# Crystals that contain tin: band gaps

For 12 crystals that contain tin I ran HSEsol calculations in VASP to get the band gaps. The values are in the table. I used structures relaxed beforehand with PBEsol. Mean atomic masses follow from the formulas alone.

| crystal | structure | mean atomic mass (u) | band gap (eV) |
|---|---|---|---|
| Sr2TiSnO6 | Fm-3m | 44 | 4.8 |
| Mg4TiSnO8 | F-43m | 28 | 4.7 |
| TiSn3O8 | P3m1 | 44 | 4.1 |
| TiSnPb2O6 | R3m | 68 | 4.0 |
| SnO2 | P6_222 | 50 | 3.6 |
| WSnO5 | Pmc2_1 | 55 | 3.5 |
| Mg2SiSnN4 | Pc | 31 | 3.2 |
| Cs4SnTeS3 | Imm2 | 97 | 2.7 |
| SiSn | P3m1 | 73 | 0.9 |
| Si9GeSn2 | P31m | 47 | 0.6 |
| Ba3SnO | Pm-3m | 109 | 0.0 |
| SrGaSn | P6_3/mmc | 92 | 0.0 |

Mean band gap: 4.4 eV over the 4 crystals that contain titanium, 1.8 eV over all others. Crystals with a higher mean atomic mass mostly have a smaller band gap, though not in every case. Compare TiSnPb2O6 and Mg2SiSnN4. The mean atomic mass of TiSnPb2O6 is higher (68 u against 31 u), and still its band gap is larger (4.0 eV against 3.2 eV).